Calculations with TM in VASP give the change in volume per atom, gap between filled and empty levels and distance to the site's neighbours of the 6 point defects in crystals that contain oxygen collected in the table.

```
crystal,crystal structure,defect,change in volume (%),gap between filled and empty levels (eV),mean distance to neighbours (Å)
LiNbO2,P6_3/mmc,25% Na,3.755,1.599,2.30
WO3,P6/mmm,11.1% Si,0.493,0.000,1.78
HfSiO4,I4_1/amd,"Sn-doped, cell of 36 atoms",0.044,3.552,2.20
Ta2O5,Cmmm,"Au-doped, cell of 28 atoms",-0.121,0.720,1.99
Bi2SeO2,I4/mmm,25% In,-0.573,1.021,2.24
SrBi2O6,P-31m,"Ti-doped, cell of 27 atoms",-2.387,0.000,1.98
```

On the whole, the distance to the site's neighbours is larger where the gap between filled and empty levels is larger, though the tendency is not without exceptions. Compare Sn-doped HfSiO4 with LiNbO2 with 25% Na. The gap between filled and empty levels of Sn-doped HfSiO4 is 3.552 eV, that of LiNbO2 with 25% Na 1.599 eV, and yet the distance to the site's neighbours of Sn-doped HfSiO4 (2.20 Å) is smaller than that of LiNbO2 with 25% Na (2.30 Å).